Densities of states at the Fermi level computed for a set of crystals that contain phosphorus

The densities of states at the Fermi level given here for 6 crystals that contain phosphorus are results of PBEsol calculations run in the unnamed plane-wave code. The mean atomic mass is given by the composition and needs no calculation.

```
crystal  structure  mean atomic mass (u)  DOS at the Fermi level (states/eV per atom)
La3PTe2     I4/mmm                117.15                                         0.39
WP         WC type                107.41                                         0.37
AlP      rock salt                 28.98                                         0.34
Zn2PI        P-6m2                 72.16                                         0.19
AlBP2           Cm                 24.93                                         0.18
ScP      rock salt                 37.97                                         0.13
```

- La3PTe2 has the highest density of states at the Fermi level in the set, 0.39 states/eV per atom, while ScP has the lowest density of states at the Fermi level, 0.13 states/eV per atom.
- In general, the density of states at the Fermi level is higher where the mean atomic mass is higher.
- Compared with AlP, Zn2PI goes against the tendency. Its mean atomic mass is higher (72.16 u against 28.98 u), but its density of states at the Fermi level is lower (0.19 states/eV per atom against 0.34 states/eV per atom).